## Calculated effective electron mass, band gap, mean nearest-neighbour distance and effective hole mass of sheets that contain lead

For 7 sheets that contain lead, effective electron mass, band gap, mean nearest-neighbour distance and effective hole mass were calculated with PBEsol, using GPAW.

<table>
<tr><th>crystal</th><th>electron mass (mₑ)</th><th>band gap (eV)</th><th>mean nearest-neighbour distance (Å)</th><th>hole mass (mₑ)</th></tr>
<tr><td>Pb8SeS7</td><td>0.14</td><td>1.436</td><td>2.6742</td><td>0.151</td></tr>
<tr><td>PbClF</td><td>0.54</td><td>3.330</td><td>2.6748</td><td>0.889</td></tr>
<tr><td>PbBrF</td><td>0.41</td><td>2.914</td><td>2.7261</td><td>0.903</td></tr>
<tr><td>Pb8Se5S3</td><td>0.13</td><td>1.213</td><td>2.7388</td><td>0.128</td></tr>
<tr><td>Pb4TeSeS2</td><td>0.15</td><td>1.099</td><td>2.7613</td><td>0.200</td></tr>
<tr><td>PbIBr</td><td>0.29</td><td>2.607</td><td>3.0888</td><td>1.396</td></tr>
<tr><td>PbBi2Te4</td><td>0.09</td><td>0.959</td><td>3.1066</td><td>0.230</td></tr>
</table>

Crystals with a larger effective electron mass mostly have a larger band gap as well. The trend fails for Pb4TeSeS2 against Pb8SeS7. Effective electron mass: 0.15 mₑ and 0.14 mₑ. Band gap: 1.099 eV and 1.436 eV. So Pb4TeSeS2 has the larger effective electron mass, yet its band gap is smaller. Mean band gap: 1.249 eV for the 3 crystals that contain sulfur, 2.453 eV for the rest. The largest band gap belongs to PbClF (3.330 eV), the smallest to PbBi2Te4 (0.959 eV).